The following table brings together 8 point defects in crystals that contain boron, with density of states near the Fermi level and defect formation energy for each, as calculated with PBE in the unnamed program.

| crystal | crystal structure | defect | DOS within 0.4 eV of the Fermi level (states/eV per atom) | defect formation energy (eV) |
|---|---|---|---|---|
| TiCrMo2B4 | Amm2 | Mo vacancy, cell of 23 atoms | 0.47 | 3.39 |
| LaRh3B2 | P6/mmm | Rh-on-B antisite, cell of 36 atoms | 0.44 | 1.73 |
| Ga4B2SbP5 | P3m1 | P-on-B antisite (site 2 of 2), cell of 36 atoms | 0.13 | -0.11 |
| Mo3B2 | P4/mbm | Mo vacancy (6-fold site), cell of 29 atoms | 0.51 | 1.99 |
| CoNi2B3 | Amm2 | B vacancy (site 1 of 4), cell of 35 atoms | 0.46 | 0.70 |
| Ta2VB6 | R-3m | Ta-on-V antisite, cell of 36 atoms | 0.38 | 0.18 |
| Al2RuB6 | R-3m | B vacancy, cell of 35 atoms | 0.25 | -0.02 |
| Re7B3 | P6_3mc | Re vacancy (site 3 of 3), cell of 39 atoms | 0.54 | 2.04 |

There is a general trend linking the two properties. Crystals whose defect formation energy is higher mostly have a density of states near the Fermi level that is higher too. The trend does not always hold. The Mo vacancy in TiCrMo2B4 has a higher defect formation energy than the Mo vacancy in Mo3B2 (3.39 eV against 1.99 eV), yet its density of states near the Fermi level is lower: 0.47 states/eV per atom compared with 0.51 states/eV per atom. The density of states near the Fermi level spans a range from 0.13 states/eV per atom for the P-on-B antisite in Ga4B2SbP5 up to 0.54 states/eV per atom for the Re vacancy in Re7B3.

The defect energies assume neutral defects and atoms that are exchanged with the pure elements.